Calculated values of maximum atomic spin moment and gap between filled and empty levels are given for 8 point defects in crystals that contain aluminium. All calculations were carried out in the unnamed code at the r2SCAN+D4 level.

| crystal | crystal structure | defect | max. spin moment of an atom (μB) | gap between filled and empty levels (eV) |
|---|---|---|---|---|
| AlGa3In2N6 | P3m1 | In vacancy (site 1 of 2), cell of 35 atoms | 0.57 | 0.236 |
| AlGaO3 | R3c | Al vacancy, cell of 39 atoms | 0.53 | 0.130 |
| BaAl2Se2S2 | Cccm | As-doped, cell of 28 atoms | 0.39 | 0.616 |
| Al2GaInN4 | Cm | C-doped, cell of 32 atoms | 0.33 | 0.268 |
| AlAgO2 | R-3m | Hg-doped, cell of 28 atoms | 0.15 | 0.000 |
| LaAlO3 | R-3c | Zn-doped, cell of 70 atoms | 0.13 | 0.000 |
| Cs3AlF6 | Fm-3m | Cs vacancy (6-fold site), cell of 39 atoms | 0.10 | 0.000 |
| AlN | zinc blende | N vacancy, cell of 53 atoms | 0.02 | 0.000 |

The maximum atomic spin moments range from 0.02 μB for the N vacancy in AlN to 0.57 μB for the In vacancy in AlGa3In2N6. A broad positive relation between gap between filled and empty levels and maximum atomic spin moment is observed: a larger gap between filled and empty levels mostly goes with a larger maximum atomic spin moment.

A counterexample is As-doped BaAl2Se2S2, whose gap between filled and empty levels (0.616 eV) is larger than that of the In vacancy in AlGa3In2N6 (0.236 eV) but whose maximum atomic spin moment (0.39 μB) is smaller than the value for the In vacancy in AlGa3In2N6 (0.57 μB). C-doped Al2GaInN4 and the Al vacancy in AlGaO3 likewise depart from the tendency. The gap between filled and empty levels of C-doped Al2GaInN4 is larger (0.268 eV versus 0.130 eV), but its maximum atomic spin moment of 0.33 μB is smaller than the 0.53 μB obtained for the Al vacancy in AlGaO3. Averaged over the 3 crystals that contain gallium, the maximum atomic spin moment is 0.48 μB. For the remaining crystals the mean is 0.16 μB.